Work function and density of states near the Fermi level of films with (100) faces that contain copper

Calculations with PBE in CP2K give the work function and density of states near the Fermi level of 11 films with (100) faces that contain copper, collected in the table below. Before these calculations, the crystal structures had been relaxed with PBEsol.

| crystal | crystal structure | film | work function (eV) | DOS within 0.2 eV of the Fermi level (states/eV per atom) |
|---|---|---|---|---|
| Cu2As(100) | P4/nmm | 9.4 Å | 4.795 | 0.304 |
| Zr2Hf2CuAu(100) | C2/m | 22.5 Å | 3.905 | 0.937 |
| CuSnO2(100) | P4/nmm | 5.7 Å | 4.726 | 0.388 |
| Al2Cu3(100) | C2/m | 7.1 Å | 4.559 | 0.346 |
| Hf2Cu(100) | I4/mmm | 6.3 Å | 3.448 | 1.104 |
| Ni2Cu5(100) | C2/m | 8.2 Å | 4.646 | 0.655 |
| ZrCuSiAs(100) | P4/nmm | 5.5 Å | 4.612 | 0.597 |
| CuAgPdSn(100) | Pmn2_1 | 4.5 Å | 4.410 | 0.549 |
| Al4CuRh(100) | I422 | 6.0 Å | 4.434 | 0.636 |
| Al2CoCu(100) | Pmn2_1 | 8.3 Å | 4.761 | 0.383 |
| CuSe2(100) | Pnnm | 15.0 Å | 4.998 | 0.446 |

Looking at density of states near the Fermi level alone, Hf2Cu(100) leads with 1.104 states/eV per atom, and Cu2As(100) trails with 0.304 states/eV per atom. By and large, the higher the density of states near the Fermi level, the smaller the work function. The tendency has exceptions, among them Ni2Cu5(100) and CuAgPdSn(100). Although the density of states near the Fermi level of Ni2Cu5(100) is higher, at 0.655 states/eV per atom against 0.549 states/eV per atom, its work function is larger: 4.646 eV against 4.410 eV.